The band gaps of some crystals of space group P2_1/m

Below are 8 crystals of space group P2_1/m. Their band gaps come from calculations with TPSS in VASP 6.6.1. Before these calculations, the structures had been relaxed with a different method, PBEsol. The column with the mean atomic mass needs no calculation. The formula is enough to find it.

| crystal | mean atomic mass (u) | band gap (eV) |
|---|---|---|
| KClO3 | 25 | 5.717 |
| Si2GeN4 | 26 | 3.837 |
| Si2SnN4 | 33 | 2.297 |
| KBrO3 | 33 | 4.452 |
| KIO3 | 43 | 3.099 |
| MgSnO2 | 44 | 1.848 |
| Hf2VN3 | 75 | 0.000 |
| In2BiSb | 140 | 0.000 |

In the series KClO3 5.717 eV, KBrO3 4.452 eV, KIO3 3.099 eV, one element moves down its group. The band gap goes down every time. In most cases, a larger band gap goes with a lower mean atomic mass. There may be exceptions.

KBrO3 does not fit the trend when compared with Si2GeN4. It has the larger band gap of the two (4.452 eV and 3.837 eV). However, its mean atomic mass is higher (33 u and 26 u). 3 crystals in the table contain potassium. Their mean band gap is 4.423 eV. The other crystals have a mean band gap of 1.596 eV.